The following table gives calculated values for the formation energy, density and lattice parameter a of 9 crystals of space group Im-3m that contain germanium. The calculations were carried out in UPET 0.3.1 with PET-OMat-S.

| crystal | formation energy (eV/atom) | density (g/cm³) | a (Å) |
|---|---|---|---|
| Co4Si3Ge | −0.29 | 7.26 | 5.643 |
| Co4SiGe3 | −0.09 | 8.27 | 5.784 |
| Al3Ni4Ge | −0.51 | 6.66 | 5.786 |
| MnNi4Ge3 | −0.15 | 8.40 | 5.855 |
| TiNi4Ge3 | −0.24 | 8.03 | 5.917 |
| Ti4Co7Ge6 | −0.50 | 7.69 | 7.658 |
| Hf4Co7Ge6 | −0.58 | 10.76 | 7.841 |
| Zr4Co7Ge6 | −0.60 | 8.21 | 7.887 |
| Ti4Ir7Ge6 | −0.58 | 12.45 | 8.073 |

There is a general tendency for the lattice parameter a to be smaller where the formation energy is higher. The trend does not hold for MnNi4Ge3 and Co4Si3Ge. Although the formation energy of MnNi4Ge3 is higher (−0.15 eV/atom compared with −0.29 eV/atom), its lattice parameter a of 5.855 Å is larger than the 5.643 Å of Co4Si3Ge. Another exception is found when TiNi4Ge3 is compared with Al3Ni4Ge. The formation energy of TiNi4Ge3 is higher, at −0.24 eV/atom compared with −0.51 eV/atom for Al3Ni4Ge, but its lattice parameter a of 5.917 Å is larger than the value of 5.786 Å for Al3Ni4Ge.